Listed here are 15 crystals that contain tantalum together with their heat capacity at 300 K, Debye temperature, Poisson's ratio and elastic constant C12. The values were computed with PET-OMAD-S in UPET 0.3.1.

| crystal | isobaric heat capacity at 300 K (J/(K·mol of atoms)) | elastic Debye temperature (K) | Poisson's ratio | C12 (GPa) |
|---|---|---|---|---|
| TaGa3 (I4/mmm) | 24.81 | 311.9 | 0.31 | 145.43 |
| TaSi2 (P6_222) | 22.11 | 504.9 | 0.21 | 71.16 |
| HfTaN2 (P-3m1) | 20.30 | 482.7 | 0.27 | 157.78 |
| TaFeSb (half-Heusler) | 23.50 | 330.6 | 0.30 | 91.30 |
| TaMo2 (I4/mmm) | 23.56 | 338.0 | 0.34 | 158.62 |
| TaW2 (I4/mmm) | 24.04 | 296.9 | 0.33 | 192.16 |
| TaInNi2 (Heusler) | 24.65 | 293.3 | 0.37 | 168.36 |
| TaRuWMo (F-43m) | 24.00 | 346.7 | 0.33 | 208.07 |
| Ta7W (Im-3m) | 24.66 | 156.2 | 0.44 | 174.82 |
| ZrTaC2 (P4/mmm) | 18.64 | 571.0 | 0.24 | 220.33 |
| TaW2N3 (R32) | 20.23 | 480.9 | 0.31 | 205.54 |
| Zr2TaC3 (I4/mmm) | 18.74 | 598.8 | 0.22 | 189.65 |
| TiTaC2 (R-3m) | 18.05 | 608.9 | 0.24 | 139.87 |
| TiTa3C4 (P4/mmm) | 18.18 | 552.0 | 0.26 | 257.38 |
| KTaO3 (cubic perovskite) | 20.48 | 584.6 | 0.24 | 74.64 |

As a tendency, the crystals whose heat capacity at 300 K is higher show a lower Debye temperature. An exception is found in TaGa3 and TaInNi2: the heat capacity at 300 K of TaGa3 is higher (24.81 J/(K·mol of atoms) against 24.65 J/(K·mol of atoms)), but its Debye temperature of 311.9 K is higher than the 293.3 K of TaInNi2. Another exception is found for TaSi2 and TaW2N3. Although TaSi2 has the higher heat capacity at 300 K (22.11 J/(K·mol of atoms), against 20.23 J/(K·mol of atoms) for TaW2N3), its Debye temperature of 504.9 K is higher than that of TaW2N3, which is 480.9 K. The highest heat capacity at 300 K in the table is that of TaGa3, at 24.81 J/(K·mol of atoms), and the lowest is that of TiTaC2, at 18.05 J/(K·mol of atoms).